The maximum shift of a host atom, outward shift of the neighbours and defect formation energy of indium vacancies

Listed below are 11 indium vacancies together with their maximum shift of a host atom, outward shift of the neighbours and defect formation energy, as calculated with PBEsol using VASP.

| crystal | crystal structure | defect | max. shift of a host atom (Å) | mean outward shift of neighbours (Å) | defect formation energy (eV) |
|---|---|---|---|---|---|
| In5Sb2As3 | R3m | In vacancy (site 1 of 5), cell of 29 atoms | 2.3 | -0.66 | 2.0 |
| In2AsP | Pmm2 | In vacancy (site 6 of 6), cell of 23 atoms | 0.6 | -0.59 | 3.5 |
| In2SbP | P3m1 | In vacancy (next to 1 P and 3 Sb), cell of 35 atoms | 0.6 | -0.52 | 1.6 |
| GaInBAs3 | P3m1 | In vacancy, cell of 23 atoms | 0.5 | -0.43 | 1.3 |
| InAs | wurtzite | In vacancy, cell of 35 atoms | 0.4 | -0.34 | 2.9 |
| InCuSe2 | I-42d | In vacancy, cell of 31 atoms | 0.2 | -0.20 | 2.3 |
| AlGaIn2S6 | R3 | In vacancy (site 2 of 2), cell of 29 atoms | 0.3 | -0.05 | 4.9 |
| Al2InN3 | P3m1 | In vacancy (site 1 of 2), cell of 35 atoms | 0.1 | 0.04 | 5.9 |
| Al5InN6 | P3m1 | In vacancy, cell of 47 atoms | 0.2 | 0.05 | 5.3 |
| Sc2InN3 | Immm | In vacancy, cell of 29 atoms | 0.1 | 0.09 | 4.8 |
| In3BiO6 | R3 | In vacancy (site 3 of 3), cell of 29 atoms | 0.4 | 0.25 | 5.2 |

Crystals with a higher defect formation energy tend to have a larger outward shift of the neighbours as well. One counterexample is the In vacancy in In5Sb2As3, whose defect formation energy of 2.0 eV is higher than that of the In vacancy in GaInBAs3 (1.3 eV). Its outward shift of the neighbours of -0.66 Å is nevertheless smaller than the -0.43 Å found for the In vacancy in GaInBAs3. Defect energies here refer to neutral defects and to atoms exchanged with the pure elements.